What follows is a table of bulk modulus and shear modulus for 13 crystals of space group C2/m that contain gold, computed with SevenNet-0 in SevenNet.

| crystal | bulk modulus (GPa) | shear modulus (GPa) |
|---|---|---|
| Cs2AgAuO2 | 15.69 | 5 |
| Cs2CuAuO2 | 15.92 | 7 |
| Rb2CuAuO2 | 20.26 | 9 |
| CuAu3Sn4 | 70.49 | 10 |
| Li2Au3Sn | 57.00 | 11 |
| Na4CuAuP2 | 36.88 | 15 |
| CoCuAu2 | 138.28 | 18 |
| Zr6CuAu2 | 111.51 | 19 |
| AgAu3Pd2 | 131.14 | 22 |
| Al5Cu3Au2 | 118.77 | 22 |
| NaSc2AuO4 | 116.29 | 30 |
| ScFeAu2O4 | 133.47 | 32 |
| Cr2GaAuO4 | 112.66 | 45 |

Crystals with a higher shear modulus mostly have a higher bulk modulus as well, though not in every case. Not every crystal follows the trend. For Cr2GaAuO4 the shear modulus is 45 GPa, higher than the 18 GPa of CoCuAu2, and still its bulk modulus (112.66 GPa) is lower than that of CoCuAu2 (138.28 GPa). The highest bulk modulus in the table belongs to CoCuAu2 at 138.28 GPa, and the lowest to Cs2AgAuO2 at 15.69 GPa.